### Computed values for crystals of space group P4/mbm: bulk modulus and Young's modulus

The table lists the bulk modulus and Young's modulus of 7 crystals of space group P4/mbm. The values were calculated with PET-MAD-S 1.6 in UPET 0.3.1.

| crystal | bulk modulus (GPa) | Young's modulus (GPa) |
|---|---|---|
| LaB2C2 | 135.92 | 231 |
| KAsTe2 | 16.68 | 22 |
| Rb3SiH7 | 17.66 | 22 |
| CsAsTe2 | 16.60 | 19 |
| LuB2C2 | 166.51 | 251 |
| RbAsTe2 | 16.63 | 20 |
| Th3Al2 | 56.41 | 56 |

Crystals with a higher Young's modulus mostly have a higher bulk modulus as well. The bulk modulus decreases steadily along the series KAsTe2 16.68 GPa, RbAsTe2 16.63 GPa, CsAsTe2 16.60 GPa.